Computed band gap, density and volume per atom of crystals that contain gallium

This log entry collects the band gap, density and volume per atom of 12 crystals that contain gallium, calculated at the MS1 level in VASP. Mean atomic mass comes from the chemical formula, not from the calculations.

| crystal | mean atomic mass (u) | band gap (eV) | density (g/cm³) | volume per atom (Å³) |
|---|---|---|---|---|
| Hf3Ga2 (P4/mbm) | 134.98 | 0.0 | 11.89 | 18.9 |
| Ga2Cu2Se3S (C2) | 66.94 | 0.5 | 5.27 | 21.1 |
| Ga2TeS2 (I4_1md) | 66.23 | 2.5 | 4.12 | 26.7 |
| SrGa2Ag3 (P6/mmm) | 91.78 | 0.0 | 7.39 | 20.6 |
| SrGa2Ir3 (P6/mmm) | 133.95 | 0.0 | 12.73 | 17.5 |
| Sc3GaN4 (Cmmm) | 32.58 | 1.0 | 4.85 | 11.2 |
| MgGa2Te3Se (P1) | 89.36 | 1.9 | 4.75 | 31.2 |
| Ga6SbAs3P2 (P3m1) | 68.90 | 0.0 | 4.95 | 23.1 |
| SrGa2Au3 (P6/mmm) | 136.33 | 0.0 | 11.20 | 20.2 |
| Sc3GaInN5 (R3m) | 38.94 | 1.6 | 5.68 | 11.4 |
| GaAuTe2 (I-42d) | 130.47 | 0.0 | 7.34 | 29.5 |
| Al3GaTe2S4 (Cm) | 53.41 | 2.4 | 3.37 | 26.3 |

There is a general tendency for a higher density to come with a smaller band gap. Compared with Ga6SbAs3P2, Sc3GaInN5 has a higher density, 5.68 g/cm³ against 4.95 g/cm³, and nevertheless a larger band gap, 1.6 eV against 0.0 eV. These calculations do not show whether all of these crystals can be made. Some exist only on paper.